**Mean nearest-neighbour distance, maximum atomic spin moment and density across crystals that contain vanadium**

We calculate the mean nearest-neighbour distance, maximum atomic spin moment and density of 9 crystals that contain vanadium with PBE, running VASP, and collect the results in this table. The mean atomic mass column needs only the formula of each crystal, not a calculation.

```
crystal,structure,mean nearest-neighbour distance (Å),mean atomic mass (u),max. spin moment of an atom (μB),density (g/cm³)
V3Ga,P6_3/mmc,2.6311,55.64,0.346,6.6
TiVSi,half-Heusler,2.5999,42.30,2.288,3.9
VMnCoS4,Imma,2.3103,41.86,3.755,4.1
BaSrVSnO6,P3m1,2.1286,49.06,0.933,5.2
ZrHf2VO8,Pmm2,2.0292,52.26,1.061,8.0
Ca2V2O5,Pbam,2.0290,29.12,1.538,4.0
LaTaVO6,P312,2.0125,51.87,0.978,6.3
HfV3O8,C2/m,1.9419,38.28,1.066,6.0
HfTi2VO8,P2,1.9131,37.76,0.907,5.1
```

The density ranges from 3.9 g/cm³ for TiVSi to 8.0 g/cm³ for ZrHf2VO8. In most cases, a crystal whose mean atomic mass is higher also has a higher density. The tendency does not hold for TiVSi and HfTi2VO8. Although TiVSi has a higher mean atomic mass (42.30 u, against 37.76 u for HfTi2VO8), its density of 3.9 g/cm³ is lower than the 5.1 g/cm³ of HfTi2VO8. TiVSi is less dense than HfTi2VO8 despite its heavier atoms. The reason is the volume per atom, 18.04 Å³ for TiVSi against 12.19 Å³ for HfTi2VO8. ZrHf2VO8 and LaTaVO6 match closely in mean atomic mass (52.26 u against 51.87 u) and still differ clearly in density (8.0 g/cm³ against 6.3 g/cm³). Averaged over the 3 crystals that contain hafnium, the density comes to 6.4 g/cm³. The other crystals give a mean of 5.0 g/cm³.

The volumes here come from PBE, which usually makes them slightly larger than measured. The densities are therefore slightly too low. Whether all of these crystals can be made lies outside what these calculations show. Some are known only on paper.